### Calculated values of band gap and effective hole mass for crystals that contain rubidium

Calculations with r2SCAN in GPAW were carried out for 8 crystals that contain rubidium. The resulting band gap and effective hole mass are summarized in the table. No calculation is required for the mean atomic mass, which is determined by the formula.

| crystal | band gap (eV) | hole mass (mₑ) | mean atomic mass (u) |
|---|---|---|---|
| CsRbAs2O4 (Pmc2_1) | 4.2 | 3.340 | 54.03 |
| RbLiS (P4/nmm) | 3.4 | 1.143 | 41.49 |
| Rb2NaSbCl6 (Fm-3m) | 3.4 | 2.147 | 52.84 |
| RbAgCl2 (P-3m1) | 3.1 | 1.658 | 66.06 |
| RbPbCl3 (cubic perovskite) | 2.4 | 0.202 | 79.80 |
| CsRb6Na5O12 (Pmm2) | 1.8 | 4.459 | 39.69 |
| Rb4MoS4 (P-43m) | 0.8 | 2.358 | 62.90 |
| Cs3RbAu4 (Im-3m) | 0.8 | 0.197 | 159.01 |

In most cases, the mean atomic mass is lower where the effective hole mass is larger. The tendency does not hold for Rb4MoS4 and RbLiS. With an effective hole mass of 2.358 mₑ, Rb4MoS4 exceeds RbLiS (1.143 mₑ), but its mean atomic mass, 62.90 u, is higher than that of RbLiS, 41.49 u. Values of the effective hole mass range from 0.197 mₑ for Cs3RbAu4 to 4.459 mₑ for CsRb6Na5O12.